Using the unnamed code, the mean nearest-neighbour distance, effective electron mass and density were calculated at the HSE06 level for 11 crystals that contain tin, and the values are summarised in the following table.

```
crystal	structure	mean nearest-neighbour distance (Å)	electron mass (mₑ)	density (g/cm³)
Ge3Sn3N8	Imm2	1.9863	0.17	7.1
Si6GeSn5N16	P1	1.7894	0.36	4.9
SrSnO3	Pnma	2.1480	0.34	6.4
SnO2	rutile	2.0587	0.23	6.9
SiGe2Sn3N8	Cm	1.9528	0.20	6.8
Si2GeSn3N8	Cm	1.9071	0.28	6.5
Si3GeSn2N8	Cc	1.7786	0.39	4.8
Li6Si2SnF18	P3	1.8129	1.40	3.3
Li2SnF6	P321	1.9609	0.75	3.9
Si3Ge2SnN8	Cc	1.7649	0.36	4.6
ZrSnPb2O6	Pmm2	2.0982	0.35	8.5
```

Of the crystals considered, Li6Si2SnF18 has the largest effective electron mass, at 1.40 mₑ, whereas Ge3Sn3N8, at 0.17 mₑ, has the smallest. A higher density is, on the whole, accompanied by a smaller effective electron mass. The comparison of ZrSnPb2O6 with SiGe2Sn3N8 runs counter to this trend. Although ZrSnPb2O6 has the higher density of the two (8.5 g/cm³ against 6.8 g/cm³), its effective electron mass is larger (0.35 mₑ against 0.20 mₑ). Crystals that contain germanium, of which there are 6, show a mean effective electron mass of 0.29 mₑ, against 0.61 mₑ for the rest of the table.